Calculated surface energy, work function and density of states near the Fermi level for films with (110) faces

For 10 films with (110) faces, surface energy, work function and density of states near the Fermi level were calculated with PBE using VASP 6.6.1 and are tabulated below.

| crystal | crystal structure | film | surface energy (J/m²) | work function (eV) | DOS within 0.2 eV of the Fermi level (states/eV per atom) |
|---|---|---|---|---|---|
| NiMo(110) | P4/nmm | 11.1 Å | 2.169 | 4.83 | 1.3 |
| Ti3Co2NiSi3(110) | Amm2 | 5.2 Å | 2.529 | 4.06 | 1.0 |
| NbW(110) | Cmme | 9.2 Å | 2.922 | 3.96 | 1.0 |
| CoN(110) | zinc blende | 6.0 Å | 1.236 | 5.07 | 0.8 |
| Al2RhRu(110) | P4/mmm | 6.4 Å | 2.122 | 4.72 | 0.8 |
| CdRh2Pb3(110) | Fmm2 | 10.0 Å | 0.728 | 4.03 | 0.7 |
| Al2CuIr(110) | Cmme | 4.3 Å | 1.572 | 4.68 | 0.6 |
| GaSb(110) | P4/mmm | 11.6 Å | 0.303 | 4.35 | 0.5 |
| GaInSe2(110) | P4/mmm | 11.5 Å | 0.153 | 4.56 | 0.4 |
| MoB4(110) | Immm | 7.6 Å | 1.974 | 5.00 | 0.3 |

NbW(110) has the highest surface energy (2.922 J/m²), GaInSe2(110) the lowest surface energy (0.153 J/m²). Surface energy and density of states near the Fermi level tend to rise together. The trend does not hold for MoB4(110) and CdRh2Pb3(110). MoB4(110) has the higher surface energy, 1.974 J/m² against 0.728 J/m², but its density of states near the Fermi level is lower, 0.3 states/eV per atom against 0.7 states/eV per atom.